**The bulk modulus, mean nearest-neighbour distance, elastic constant C11 and density of crystals that contain hydrogen**

The bulk modulus, mean nearest-neighbour distance, elastic constant C11 and density of 6 crystals that contain hydrogen were computed with PW91. SIESTA was used for all runs, and the table shows the results.

| crystal | structure | bulk modulus (GPa) | mean nearest-neighbour distance (Å) | C11 (GPa) | density (g/cm³) |
|---|---|---|---|---|---|
| LaH2 | fluorite | 62 | 2.4495 | 88 | 5.171 |
| InH2F | P4/mmm | 54 | 1.9729 | 112 | 3.565 |
| ScH2F | P4/mmm | 57 | 1.9636 | 122 | 1.792 |
| GaH2F | P4/mmm | 63 | 1.7986 | 138 | 3.137 |
| NbH2 | fluorite | 177 | 1.9751 | 268 | 6.644 |
| VH2 | fluorite | 181 | 1.8217 | 298 | 4.724 |

The elastic constant C11 is highest for VH2 (298 GPa) and lowest for LaH2 (88 GPa). As a tendency, the elastic constant C11 is higher in crystals whose bulk modulus is higher. LaH2 and InH2F go against this. LaH2 has a higher bulk modulus (62 GPa against 54 GPa), yet its elastic constant C11 is lower (88 GPa against 112 GPa).